Computed formation energy, volume per atom and density for crystals that contain cobalt

The table below lists the formation energy, volume per atom and density of 16 crystals that contain cobalt, all of which were calculated with vdW-DF-cx in SIESTA.

<table>
<tr><th>crystal</th><th>structure</th><th>formation energy (eV/atom)</th><th>volume per atom (Å³)</th><th>density (g/cm³)</th></tr>
<tr><td>CoPt</td><td>R-3m</td><td>0.048</td><td>13.18</td><td>16.0</td></tr>
<tr><td>CoAgBi4</td><td>P2_1/c</td><td>0.182</td><td>25.63</td><td>10.8</td></tr>
<tr><td>CoPd</td><td>R-3m</td><td>0.176</td><td>12.89</td><td>10.7</td></tr>
<tr><td>InCoNi</td><td>P3m1</td><td>0.403</td><td>14.28</td><td>9.0</td></tr>
<tr><td>HfCo6Si2Ge4</td><td>P-6m2</td><td>-0.432</td><td>12.62</td><td>8.9</td></tr>
<tr><td>Co2NiSn6</td><td>P-3m1</td><td>-0.066</td><td>19.88</td><td>8.2</td></tr>
<tr><td>NbCo6Si2Ge4</td><td>P-6m2</td><td>-0.370</td><td>12.44</td><td>8.1</td></tr>
<tr><td>ZrCo6Si2Ge4</td><td>P-6m2</td><td>-0.455</td><td>12.68</td><td>8.0</td></tr>
<tr><td>Co2SiGe</td><td>P2_1</td><td>-0.419</td><td>11.47</td><td>7.9</td></tr>
<tr><td>TiCo6Si2Ge4</td><td>P-6m2</td><td>-0.416</td><td>12.37</td><td>7.7</td></tr>
<tr><td>CoCuSn8</td><td>C222</td><td>-0.014</td><td>23.31</td><td>7.6</td></tr>
<tr><td>Al2CoRu</td><td>P4/mmm</td><td>-0.609</td><td>12.56</td><td>7.1</td></tr>
<tr><td>CoSi</td><td>P2_13</td><td>-0.678</td><td>10.79</td><td>6.7</td></tr>
<tr><td>Co2NiSi6</td><td>P-3m1</td><td>-0.469</td><td>12.91</td><td>4.9</td></tr>
<tr><td>CaCoO2</td><td>P4/mmm</td><td>-2.175</td><td>11.24</td><td>4.8</td></tr>
<tr><td>Mg2Co3O5</td><td>I-4m2</td><td>-1.567</td><td>11.42</td><td>4.4</td></tr>
</table>

The density spans a range from 4.4 g/cm³ for Mg2Co3O5 up to 16.0 g/cm³ for CoPt. The density and the formation energy broadly rise together: crystals whose density is higher usually also have a higher formation energy. Not all crystals follow the trend, as HfCo6Si2Ge4 and CoCuSn8 show. The density is higher for HfCo6Si2Ge4 (8.9 g/cm³ versus 7.6 g/cm³), but the formation energy of HfCo6Si2Ge4, -0.432 eV/atom, is lower than that of CoCuSn8, -0.014 eV/atom. When one element is exchanged for the next one down its group, as in TiCo6Si2Ge4 7.7 g/cm³, ZrCo6Si2Ge4 8.0 g/cm³, HfCo6Si2Ge4 8.9 g/cm³, the density increases at each step.